The Poisson's ratio and volume per atom of crystals of space group Pm-3m

We look at the Poisson's ratio and volume per atom of 11 crystals of space group Pm-3m. The numbers are calculated, not measured. The method is PET-MAD-S 1.6, and the program is UPET. The mean atomic mass is not a calculated result. It follows directly from the formula.

| crystal | mean atomic mass (u) | Poisson's ratio | volume per atom (Å³) |
|---|---|---|---|
| CaB6 | 14.99 | 0.232 | 10.052 |
| SrB6 | 21.78 | 0.183 | 10.478 |
| BaB6 | 28.88 | 0.191 | 11.122 |
| Zr3InN4 | 55.57 | 0.267 | 12.331 |
| SnPb3F8 | 74.36 | 0.357 | 17.092 |
| Lu4SeS3 | 109.38 | 0.293 | 20.054 |
| Ca4S3O | 34.06 | 0.208 | 21.253 |
| Mg8SiGe3 | 36.70 | 0.173 | 21.395 |
| Mg3BiH3 | 40.70 | 0.273 | 21.707 |
| Sn | 118.71 | 0.266 | 28.633 |
| SnPb3Se4 | 132.02 | 0.295 | 29.085 |

The Poisson's ratio is highest for SnPb3F8 (0.357). It is lowest for Mg8SiGe3 (0.173). The Poisson's ratio and the mean atomic mass tend to go together. A higher Poisson's ratio mostly comes with a higher mean atomic mass.

CaB6 and Mg8SiGe3 do not fit the tendency. CaB6 has a higher Poisson's ratio (0.232, against 0.173 for Mg8SiGe3). Its mean atomic mass is lower all the same (14.99 u, against 36.70 u). We see the same break with SnPb3F8 and Sn. For SnPb3F8, the Poisson's ratio is 0.357. For Sn, it is 0.266. So SnPb3F8 has the higher Poisson's ratio of the two. Still, its mean atomic mass is lower: 74.36 u for SnPb3F8 and 118.71 u for Sn. In CaB6 0.232, SrB6 0.183, BaB6 0.191, one element moves down its group. The Poisson's ratio rises at some steps and falls at others. The mean Poisson's ratio is 0.306 for the 3 crystals that contain tin. It is 0.228 for the others.